This table holds mean nearest-neighbour distance, band gap and work function of 9 films with (11-20) faces. Each value is a PBEsol result from the unnamed code.

```
crystal,crystal structure,film,mean nearest-neighbour distance (Å),band gap (eV),work function (eV)
HfVN2(11-20),P-6m2,3.6 Å,1.98,0.0,2.8
MgMoN2(11-20),P6_3/mmc,5.8 Å,1.99,0.0,3.5
Ti2VCN2(11-20),P3m1,4.4 Å,2.00,0.0,3.7
ZrWC2(11-20),P-6m2,6.1 Å,2.08,0.0,3.5
Ti2CoNi2Si4(11-20),P3m1,7.7 Å,2.29,0.0,4.4
Ni2SbAs(11-20),P-6m2,5.6 Å,2.39,0.0,4.7
SrPdP(11-20),P6_3/mmc,10.2 Å,2.59,0.0,3.7
NiBi(11-20),NiAs type,6.2 Å,2.61,0.0,4.4
PtBi(11-20),NiAs type,6.5 Å,2.76,0.0,4.6
```

Of all entries, PtBi(11-20) shows the largest mean nearest-neighbour distance (2.76 Å) and HfVN2(11-20) the smallest (1.98 Å). Crystals with a larger work function mostly have a larger mean nearest-neighbour distance as well. Ti2CoNi2Si4(11-20) and SrPdP(11-20) go against this. Ti2CoNi2Si4(11-20) has the larger work function (4.4 eV against 3.7 eV), yet its mean nearest-neighbour distance is smaller: 2.29 Å against 2.59 Å.